# Films with (110) faces: electron affinity and minimum direct gap

The electron affinity and minimum direct gap given here for 10 films with (110) faces come from HSE06 calculations in VASP. Before these calculations, each structure was relaxed with PBEsol.

| crystal | crystal structure | film | electron affinity (eV) | minimum direct gap (eV) |
|---|---|---|---|---|
| BP(110) | zinc blende | 12.8 Å | 4.8 | 2.3 |
| AlN(110) | zinc blende | 7.7 Å | 2.8 | 3.9 |
| ZnS(110) | zinc blende | 9.5 Å | 3.1 | 3.7 |
| NaI(110) | rock salt | 6.8 Å | 2.2 | 3.9 |
| ZnSe(110) | zinc blende | 6.0 Å | 3.4 | 3.1 |
| RbBr(110) | CsCl type | 17.3 Å | 1.2 | 4.7 |
| LiH(110) | rock salt | 18.3 Å | 1.1 | 3.9 |
| CdTe(110) | zinc blende | 13.9 Å | 3.7 | 2.1 |
| GeS2(110) | I-42d | 9.8 Å | 4.3 | 3.1 |
| RbI(110) | CsCl type | 9.2 Å | 1.5 | 4.1 |

As a rule, the minimum direct gap is smaller where the electron affinity is larger. The tendency fails for RbI(110) compared with LiH(110): electron affinity 1.5 eV against 1.1 eV, yet minimum direct gap 4.1 eV against 3.9 eV, so its minimum direct gap is larger despite its larger electron affinity. The largest electron affinity belongs to BP(110) (4.8 eV), the smallest electron affinity to LiH(110) (1.1 eV).